Table contents: formation energies of 8 crystals of space group Pmm2, from PBE+D3(BJ) calculations performed with GPAW. Unlike the other columns, the mean atomic mass follows from the chemical formula rather than from calculation.

| crystal | mean atomic mass (u) | formation energy (eV/atom) |
|---|---|---|
| ZrGe2SnO8 | 40.27 | -1.9230 |
| HfTiGe2O8 | 41.63 | -2.2836 |
| Ti2WMoS8 | 52.67 | -1.0716 |
| Fe4Te3S | 79.78 | -0.1543 |
| Ta2ReWS8 | 82.37 | -1.0470 |
| NbWSe2S2 | 83.13 | -0.8803 |
| NbWTeS3 | 83.42 | -0.8590 |
| TaW2MoSe8 | 106.36 | -0.6489 |

A higher formation energy is mostly accompanied by a higher mean atomic mass. Compared with NbWSe2S2, Fe4Te3S has a higher formation energy (-0.1543 eV/atom against -0.8803 eV/atom), while its mean atomic mass is lower (79.78 u against 83.13 u). The formation energy averages -0.8024 eV/atom over the 5 entries that contain sulfur and -1.6185 eV/atom over all other entries. Among the listed crystals, formation energy is highest for Fe4Te3S (-0.1543 eV/atom) and lowest for HfTiGe2O8 (-2.2836 eV/atom).